## Calculated values: density and volume per atom of crystals of two elements

For 10 crystals of two elements I calculated density and volume per atom with PBE+D3. The runs were done in VASP, and the results are in the table. Mean atomic mass is fixed by composition and is listed for reference, not as a result.

| crystal | mean atomic mass (u) | density (g/cm³) | volume per atom (Å³) |
|---|---|---|---|
| HgTe (zinc blende) | 164.09 | 7.8 | 35.1 |
| InTe (rock salt) | 121.21 | 6.6 | 30.4 |
| PbSe (rock salt) | 143.09 | 8.1 | 29.4 |
| HgSe (zinc blende) | 139.78 | 7.9 | 29.4 |
| InAs (zinc blende) | 94.87 | 5.4 | 28.9 |
| HoSe (rock salt) | 121.95 | 8.4 | 24.2 |
| BeTe (zinc blende) | 68.31 | 5.1 | 22.3 |
| LaRu2 (cubic Laves) | 113.68 | 10.3 | 18.4 |
| TiSi2 (Fddd) | 34.68 | 4.2 | 13.7 |
| BN (R3m) | 12.41 | 2.2 | 9.2 |

Volume per atom ranges from 9.2 Å³ for BN to 35.1 Å³ for HgTe. Sorting by volume per atom roughly sorts by mean atomic mass as well, with a larger volume per atom usually meaning a higher mean atomic mass. InTe goes against this: its volume per atom is larger than that of PbSe (30.4 Å³ against 29.4 Å³), yet its mean atomic mass is lower (121.21 u against 143.09 u). Mean volume per atom: 29.3 Å³ for the 3 crystals that contain tellurium, 21.9 Å³ for the remaining ones.